## Crystals of space group Cm: formation energies

This file holds formation energies for 16 crystals of space group Cm. The values come from PBE calculations run in CP2K. Unlike the other values, the mean atomic mass does not come from the calculations. It is fixed by the formula.

| crystal | formation energy (eV/atom) | mean atomic mass (u) |
|---|---|---|
| Al2Ga2AsN3 | -0.489 | 38.79 |
| Si5Ge3SnC3 | 0.349 | 42.75 |
| AlInB10As12 | 0.126 | 47.87 |
| Zr3Ti3WN7 | -1.453 | 49.94 |
| Y3Ga2InN6 | -0.799 | 50.42 |
| ZnCdO2 | -1.175 | 52.45 |
| Si3Ge4Sn | 0.104 | 61.69 |
| Zn5Te2Se2S | -0.620 | 77.21 |
| In4AsP3 | -0.245 | 78.39 |
| Si2Ge3Sn5 | 0.092 | 86.76 |
| W2Si3Ge | -0.222 | 87.43 |
| W4MoN5 | -0.197 | 90.13 |
| Tl6SbPO6 | -0.905 | 105.36 |
| CoNiPt6Si4Ge4 | -0.532 | 105.69 |
| TaNb3Sb4 | -0.050 | 118.34 |
| MgSnPb3Te2Se3 | -0.547 | 125.67 |

In this table, the formation energy says little about the mean atomic mass. 4 crystals in the table contain tin. Their mean formation energy is -0.001 eV/atom, against -0.547 eV/atom for the rest. Among these crystals, the formation energy of Si5Ge3SnC3 is highest, at 0.349 eV/atom. The formation energy of Zr3Ti3WN7 is lowest, at -1.453 eV/atom.